The table lists the effective hole mass, effective electron mass and minimum direct gap of 8 crystals of four elements, calculated with PBEsol in VASP 6.6.1.

| crystal | structure | hole mass (mₑ) | electron mass (mₑ) | minimum direct gap (eV) |
|---|---|---|---|---|
| KAl2AgF8 | Cmmm | 3.25 | 0.7 | 3.2 |
| La2ZrPbO6 | P2_1/c | 1.65 | 0.7 | 1.1 |
| K2LiInCl6 | P4/mmm | 1.61 | 0.6 | 1.7 |
| Sr2TiSnO6 | P4/m | 1.08 | 0.5 | 3.2 |
| Ti2SnPbO6 | Amm2 | 0.45 | 0.9 | 1.5 |
| Mg3Zn2Se2S3 | R3m | 0.43 | 0.2 | 2.0 |
| Al3CuAs2Se2 | P-4m2 | 0.35 | 0.1 | 0.9 |
| Al2InSbP2 | I-4m2 | 0.21 | 0.2 | 0.9 |

KAl2AgF8 has the largest effective hole mass (3.25 mₑ), while Al2InSbP2 has the smallest effective hole mass (0.21 mₑ). As a tendency, a larger effective electron mass goes with a larger effective hole mass. Ti2SnPbO6 and K2LiInCl6 run against this: Ti2SnPbO6 has the larger effective electron mass (0.9 mₑ against 0.6 mₑ), yet its effective hole mass is smaller, 0.45 mₑ against 1.61 mₑ.

Some of these crystals exist only on paper, and calculations like these do not show which of them can be made.